Calculated formation energy and mean nearest-neighbour distance of crystals of space group P6_3mc

This table lists the formation energy and mean nearest-neighbour distance of 8 crystals of space group P6_3mc. All values were calculated with PET-MAD-S 1.6 in UPET 0.3.1.

| crystal | formation energy (eV/atom) | mean nearest-neighbour distance (Å) |
|---|---|---|
| BiTeF | -1.226 | 2.6966 |
| AlGa2P3 | -0.586 | 2.3626 |
| KSnAs | -0.510 | 2.9168 |
| Al5C3N | -0.502 | 1.9241 |
| TiTaC2 | -0.430 | 2.0739 |
| TaC | -0.237 | 2.0785 |
| MoSiC2 | 0.213 | 1.9228 |
| GeC | 0.348 | 1.9766 |

The mean nearest-neighbour distance ranges from 1.9228 Å for MoSiC2 to 2.9168 Å for KSnAs. Across the table, a higher formation energy tends to go with a smaller mean nearest-neighbour distance. Compare TaC with Al5C3N. Although TaC has the higher formation energy (-0.237 eV/atom, against -0.502 eV/atom), its mean nearest-neighbour distance of 2.0785 Å is larger than the 1.9241 Å of Al5C3N. The formation energy is almost the same for KSnAs (-0.510 eV/atom) and Al5C3N (-0.502 eV/atom), yet the mean nearest-neighbour distance differs clearly, 2.9168 Å against 1.9241 Å.